For 6 point defects in crystals that contain aluminium I computed the substitution energy and distance to the site's neighbours with PET-OMAD-S in UPET 0.3.1. The table gives the results.

| crystal | crystal structure | defect | substitution energy (eV) | mean distance to neighbours (Å) |
|---|---|---|---|---|
| Al3Pd2 | P-3m1 | Ga-doped, cell of 30 atoms | 0.4 | 2.57 |
| AlInSbAs | R3m | Ge-doped, cell of 28 atoms | 1.1 | 2.65 |
| AlGa2As2N | Imm2 | Bi-doped, cell of 30 atoms | 1.6 | 2.60 |
| AlInCdO4 | R3m | Ge-doped, cell of 28 atoms | 3.6 | 1.88 |
| Al4Ni2AgRu | P4/mmm | Cu-doped, cell of 32 atoms | -0.6 | 2.52 |
| AlCuPt2 | P4/mmm | Sn-doped, cell of 32 atoms | 1.6 | 2.75 |

The substitution energy ranges from -0.6 eV for Cu-doped Al4Ni2AgRu to 3.6 eV for Ge-doped AlInCdO4. In this table I see no clear relation between the distance to the site's neighbours and the substitution energy. Each defect is neutral, and its energy assumes that atoms are exchanged with the pure elements.